The unnamed code was used to calculate maximum atomic spin moment and density of states near the Fermi level at the HSE06 level for 7 manganese-doped crystals, and the table reports the values obtained.

| crystal | crystal structure | defect | max. spin moment of an atom (μB) | DOS within 0.4 eV of the Fermi level (states/eV per atom) |
|---|---|---|---|---|
| Mo2C | P-31m | Mn-doped, cell of 27 atoms | 3.8 | 0.431 |
| Ti4As3 | I-43d | Mn-doped, cell of 28 atoms | 4.2 | 0.324 |
| AlRu | CsCl type | Mn-doped, cell of 32 atoms | 3.7 | 0.499 |
| TiIr3 | Cu3Au type | Mn-doped, cell of 32 atoms | 4.1 | 0.580 |
| HfN | rock salt | Mn-doped, cell of 32 atoms | 4.3 | 0.253 |
| CuAu | P4/mmm | Mn-doped, cell of 32 atoms | 4.5 | 0.247 |
| NbC | rock salt | Mn-doped, cell of 32 atoms | 3.9 | 0.325 |

The largest value of density of states near the Fermi level is found for Mn-doped TiIr3, the smallest for Mn-doped CuAu. The two values are 0.580 states/eV per atom and 0.247 states/eV per atom. Density of states near the Fermi level and maximum atomic spin moment tend to move in opposite directions in this table. Compare Mn-doped TiIr3 (density of states near the Fermi level 0.580 states/eV per atom, maximum atomic spin moment 4.1 μB) with Mn-doped Mo2C (density of states near the Fermi level 0.431 states/eV per atom, maximum atomic spin moment 3.8 μB). Here the crystal with the higher density of states near the Fermi level has the larger maximum atomic spin moment.